## Results for crystals that contain iridium: density, volume per atom and density of states near the Fermi level

This table holds calculated density, volume per atom and density of states near the Fermi level for 13 crystals that contain iridium. The calculations were done in SIESTA at the optB88-vdW level.

| crystal | density (g/cm³) | volume per atom (Å³) | DOS within 0.2 eV of the Fermi level (states/eV per atom) |
|---|---|---|---|
| IrSi2 (fluorite) | 8.601 | 15.984 | 0.4 |
| TiIrSi (P-62m) | 9.998 | 14.846 | 0.7 |
| IrO2 (I4_1/amd) | 10.099 | 12.289 | 0.6 |
| Ti3Ir3SiGe2 (P3) | 10.637 | 15.500 | 0.7 |
| NiIr3Si3Ge (Pm) | 11.206 | 14.674 | 0.3 |
| IrO2 (rutile) | 11.419 | 10.868 | 0.5 |
| LaIr3Si2 (P6/mmm) | 12.382 | 17.249 | 0.3 |
| AlNiPtIr (R3m) | 13.879 | 14.147 | 1.0 |
| V2Ir3Ru3 (R-3m) | 14.589 | 13.967 | 0.8 |
| IrPb (P6/mmm) | 14.731 | 22.511 | 0.5 |
| Ag2AuIr (Pmm2) | 14.920 | 16.831 | 0.7 |
| IrRu (R-3m) | 17.089 | 14.249 | 1.0 |
| NbIr3 (Cu3Au type) | 18.383 | 15.120 | 0.4 |

The density ranges from 8.601 g/cm³ for IrSi2 to 18.383 g/cm³ for NbIr3. In this table, the density and the density of states near the Fermi level show no clear relation.

The 5 crystals that contain silicon have a mean density of 10.565 g/cm³. For the others, the mean is 14.389 g/cm³. The density hardly differs between V2Ir3Ru3 (14.589 g/cm³) and IrPb (14.731 g/cm³), while the density of states near the Fermi level does: 0.8 states/eV per atom for V2Ir3Ru3, 0.5 states/eV per atom for IrPb.